**Density of states near the Fermi level and work function computed for a set of films that contain hafnium**

We calculated density of states near the Fermi level and work function for 6 films that contain hafnium. All values come from rVV10 calculations carried out in VASP 6.6.1. Before these calculations, all structures were relaxed with PBE.

```json
[
  {"crystal": "HfN(10-10)", "crystal structure": "NiAs type", "film": "10.9 Å", "DOS within 0.2 eV of the Fermi level (states/eV per atom)": 0.38, "work function (eV)": 4.128},
  {"crystal": "Hf2NiRu(110)", "crystal structure": "Heusler", "film": "9.1 Å", "DOS within 0.2 eV of the Fermi level (states/eV per atom)": 0.75, "work function (eV)": 4.264},
  {"crystal": "Hf3NbN4(100)", "crystal structure": "C2/m", "film": "15.5 Å", "DOS within 0.2 eV of the Fermi level (states/eV per atom)": 0.42, "work function (eV)": 4.319},
  {"crystal": "HfSi(100)", "crystal structure": "Pnma", "film": "3.5 Å", "DOS within 0.2 eV of the Fermi level (states/eV per atom)": 0.89, "work function (eV)": 3.513},
  {"crystal": "ScHf3(10-10)", "crystal structure": "P6_3/mmc", "film": "11.1 Å", "DOS within 0.2 eV of the Fermi level (states/eV per atom)": 1.18, "work function (eV)": 3.813},
  {"crystal": "HfSi2(100)", "crystal structure": "Fddd", "film": "6.3 Å", "DOS within 0.2 eV of the Fermi level (states/eV per atom)": 0.57, "work function (eV)": 4.019}
]
```

Among these crystals, Hf3NbN4(100) has the largest work function, 4.319 eV, and HfSi(100) has the smallest, 3.513 eV. Crystals with a higher density of states near the Fermi level tend to have a smaller work function, though not in every case. The comparison of Hf2NiRu(110) with HfN(10-10) runs against the tendency: the density of states near the Fermi level of Hf2NiRu(110) is higher (0.75 states/eV per atom against 0.38 states/eV per atom), whereas its work function is larger (4.264 eV against 4.128 eV).